Each of the 10 iron-doped crystals in the table was calculated with r2SCAN in VASP, and the columns give the resulting substitution energy and gap between filled and empty levels.

| crystal | crystal structure | defect | substitution energy (eV) | gap between filled and empty levels (eV) |
|---|---|---|---|---|
| InP | zinc blende | Fe-doped, cell of 32 atoms | 1.34 | 0.56 |
| GaAs | zinc blende | Fe-doped, cell of 32 atoms | 1.63 | 0.38 |
| AlGaIn2As2P2 | Fmm2 | Fe-doped, cell of 32 atoms | 1.94 | 0.27 |
| Al3Ga4As5P2 | R3m | Fe-doped, cell of 42 atoms | 1.68 | 0.09 |
| CaV2O5 | Pmmn | Fe-doped, cell of 32 atoms | 3.34 | 0.08 |
| Co3IrSi4 | R3 | Fe-doped, cell of 32 atoms | 0.65 | 0.00 |
| InN | wurtzite | Fe-doped, cell of 36 atoms | 0.60 | 0.00 |
| ZnGeAs2 | I-42d | Fe-doped, cell of 32 atoms | 1.18 | 0.00 |
| Si5SnC6 | P31m | Fe-doped, cell of 36 atoms | 3.57 | 0.00 |
| LiO | P6_3/mmc | Fe-doped, cell of 72 atoms | 2.97 | 0.00 |

The highest substitution energy in the table belongs to Fe-doped Si5SnC6 (3.57 eV), the lowest to Fe-doped InN (0.60 eV). The substitution energy does not follow the gap between filled and empty levels in any clear way here. The defects are neutral, and their energies refer to atoms exchanged with the pure elements.